Gap between filled and empty levels and distance to the site's neighbours for a set of selenium-doped crystals

We report the gap between filled and empty levels and distance to the site's neighbours of 14 selenium-doped crystals, calculated at the PBEsol level with the unnamed plane-wave code.

<table>
<tr><th>crystal</th><th>crystal structure</th><th>defect</th><th>gap between filled and empty levels (eV)</th><th>mean distance to neighbours (Å)</th></tr>
<tr><td>SiB3</td><td>Imma</td><td>Se-doped, cell of 64 atoms</td><td>0.985</td><td>2.0592</td></tr>
<tr><td>MgTe</td><td>NiAs type</td><td>Se-doped, cell of 48 atoms</td><td>0.892</td><td>2.8297</td></tr>
<tr><td>Mg2SiO4</td><td>spinel</td><td>Se-doped, cell of 28 atoms</td><td>2.064</td><td>2.1334</td></tr>
<tr><td>Hf2Te3S3</td><td>–</td><td>Se-doped, sheet, cell of 32 atoms</td><td>0.000</td><td>2.8268</td></tr>
<tr><td>Si</td><td>Cmcm</td><td>Se-doped, cell of 36 atoms</td><td>0.000</td><td>2.5251</td></tr>
<tr><td>SiO2</td><td>P4_2/mnm</td><td>Se-doped, cell of 24 atoms</td><td>3.091</td><td>1.9636</td></tr>
<tr><td>Ga5As4P</td><td>Cm</td><td>Se-doped, cell of 50 atoms</td><td>0.000</td><td>2.5492</td></tr>
<tr><td>GeS2</td><td>Fdd2</td><td>Se-doped, cell of 36 atoms</td><td>2.275</td><td>2.3608</td></tr>
<tr><td>Rb3Cr2Cl9</td><td>P6_3/mmc</td><td>Se-doped, cell of 28 atoms</td><td>0.252</td><td>2.3817</td></tr>
<tr><td>Th2SbIO2</td><td>P4mm</td><td>Se-doped, cell of 24 atoms</td><td>0.000</td><td>3.3558</td></tr>
<tr><td>Mg3BN3</td><td>P6_3/mmc</td><td>Se-doped, cell of 56 atoms</td><td>0.000</td><td>2.4348</td></tr>
<tr><td>Ga4GeO8</td><td>C2/m</td><td>Se-doped, cell of 39 atoms</td><td>1.842</td><td>2.3981</td></tr>
<tr><td>GaInSb2</td><td>P1</td><td>Se-doped, cell of 36 atoms</td><td>0.000</td><td>2.6961</td></tr>
<tr><td>CdS</td><td>wurtzite</td><td>Se-doped, cell of 36 atoms</td><td>1.049</td><td>2.6135</td></tr>
</table>

In this set, the distance to the site's neighbours spans 1.9636 Å (Se-doped SiO2) to 3.3558 Å (Se-doped Th2SbIO2). Crystals with a larger gap between filled and empty levels tend to have a smaller distance to the site's neighbours. The trend does not hold for Se-doped MgTe and Se-doped Si. Although Se-doped MgTe has the larger gap between filled and empty levels (0.892 eV versus 0.000 eV), its distance to the site's neighbours of 2.8297 Å is larger than the 2.5251 Å of Se-doped Si. The mean distance to the site's neighbours comes to 2.1703 Å across the 4 crystals that contain silicon, and to 2.6446 Å across the others.